In this section we compare 8 crystals that contain lithium. With PBE in CP2K 2026.2, we calculate their minimum direct gaps, which the table lists. Before these calculations, we relax the crystal structures with r2SCAN. The formula of each crystal fixes its mean atomic mass, so this column is not a result of the calculations.

| crystal | minimum direct gap (eV) | mean atomic mass (u) |
|---|---|---|
| Li2SiO3 (Cmc2_1) | 5.8 | 14.99 |
| Li2TiF6 (P4_2/mnm) | 4.5 | 19.53 |
| Li2TaNbO6 (Pmm2) | 2.6 | 38.37 |
| LiF (rock salt) | 9.3 | 12.97 |
| Li3Al2GaO6 (C2/m) | 5.6 | 20.04 |
| LiTi2BiO6 (R3) | 2.9 | 40.76 |
| CsLiS (P6_3/mmc) | 2.2 | 57.30 |
| LiTaN2 (R-3m) | 2.0 | 53.98 |

The minimum direct gap ranges from 2.0 eV for LiTaN2 up to 9.3 eV for LiF. The mean atomic mass and the minimum direct gap mostly move in opposite directions: a higher mean atomic mass usually comes with a smaller minimum direct gap. The trend breaks for Li3Al2GaO6 and Li2TiF6. Although the mean atomic mass of Li3Al2GaO6 is higher (20.04 u, compared with 19.53 u for Li2TiF6), the minimum direct gap of Li3Al2GaO6 is larger (5.6 eV, compared with 4.5 eV).